**Calculated density and mean nearest-neighbour distance of crystals of space group I-4m2**

Listed here are 11 crystals of space group I-4m2 together with their density and mean nearest-neighbour distance, as calculated in UPET at the PET-MAD-S 1.6 level. Unlike the other columns, the mean atomic mass is fixed by the formula and was not calculated.

| crystal | mean atomic mass (u) | density (g/cm³) | mean nearest-neighbour distance (Å) |
|---|---|---|---|
| ZrWO4 | 56.51 | 7.31 | 2.022 |
| Al2Ga3As5 | 63.77 | 4.63 | 2.456 |
| TaAlO4 | 45.32 | 6.61 | 1.932 |
| VCoB2 | 32.87 | 6.61 | 1.956 |
| Au4BrN | 146.97 | 12.80 | 2.225 |
| SnSeSN2 | 51.55 | 5.52 | 2.111 |
| TaSi | 104.52 | 10.46 | 2.529 |
| In3As2P | 87.55 | 5.29 | 2.604 |
| AlCuAu2 | 121.12 | 13.20 | 2.710 |
| MgGaIn | 69.62 | 4.80 | 2.863 |
| Cd5TeSe2S2 | 91.17 | 5.30 | 2.619 |

Of the crystals listed, MgGaIn has the largest mean nearest-neighbour distance (2.863 Å) and TaAlO4 the smallest (1.932 Å). There is a broad tendency for the mean nearest-neighbour distance and the mean atomic mass to rise together, with some exceptions. Compare MgGaIn and Au4BrN: the mean nearest-neighbour distance is larger for MgGaIn (2.863 Å as opposed to 2.225 Å), yet the mean atomic mass of MgGaIn is lower, at 69.62 u against 146.97 u.